Table of elastic constant C11 and shear modulus: crystals that contain nitrogen

The table gives elastic constant C11 and shear modulus for 8 crystals that contain nitrogen, calculated with PBEsol in GPAW.

| crystal | structure | C11 (GPa) | shear modulus (GPa) |
|---|---|---|---|
| TaWN | P3m1 | 446 | 102.5 |
| Ge3N4 | Fd-3m | 401 | 168.6 |
| Hf3N4 | I-43d | 138 | 21.8 |
| MgGeN2 | I-42d | 245 | 77.8 |
| Y2AlN3 | I4/mmm | 327 | 120.7 |
| YAlN2 | R-3m | 355 | 104.9 |
| Al3PN2 | I-4m2 | 271 | 70.3 |
| YAlN2 | P3m1 | 201 | 42.9 |

At the ends of the elastic constant C11 range stand Hf3N4, with 138 GPa, and TaWN, with 446 GPa. Broadly, shear modulus rises with elastic constant C11. An exception is TaWN. Its elastic constant C11, 446 GPa, is higher than that of Y2AlN3, 327 GPa, but its shear modulus, 102.5 GPa, is lower than the 120.7 GPa of Y2AlN3.